This exercise uses calculated data for 10 tantalum-doped crystals. The table gives distance to the site's neighbours, substitution energy and change in volume per atom, obtained with MACE-MPA-0 in MACE.

```
crystal    crystal structure                      defect  mean distance to neighbours (Å)  substitution energy (eV)  change in volume (%)
ThGa2                 P6/mmm  Ta-doped, cell of 24 atoms                             3.15                     3.288                -3.294
ScAg               CsCl type  Ta-doped, cell of 32 atoms                             2.96                     2.082                -1.389
InP              zinc blende  Ta-doped, cell of 32 atoms                             2.45                     0.868                -0.773
InSb             zinc blende  Ta-doped, cell of 32 atoms                             2.72                     2.348                -0.660
NbAl3                 I4/mmm  Ta-doped, cell of 36 atoms                             2.80                     0.363                -0.220
NbNiSi          half-Heusler  Ta-doped, cell of 24 atoms                             2.43                     0.133                -0.135
NbAlFe2              Heusler  Ta-doped, cell of 32 atoms                             2.57                    -0.189                -0.039
W                      Pm-3n  Ta-doped, cell of 32 atoms                             2.85                    -0.040                 0.483
Ir                       fcc  Ta-doped, cell of 27 atoms                             2.72                    -2.064                 1.069
Cu2ZnSnS4                I-4  Ta-doped, cell of 40 atoms                             2.32                     0.895                 1.781
```

The largest change in volume per atom in the table belongs to Ta-doped Cu2ZnSnS4, at 1.781 %. The smallest belongs to Ta-doped ThGa2, at -3.294 %. Next we compare the change in volume per atom with the substitution energy. Crystals with a larger change in volume per atom mostly have a lower substitution energy. An example against the trend is Ta-doped Cu2ZnSnS4 compared with Ta-doped NbNiSi. With 1.781 % against -0.135 %, Ta-doped Cu2ZnSnS4 has the larger change in volume per atom. Its substitution energy, however, is higher: 0.895 eV against 0.133 eV.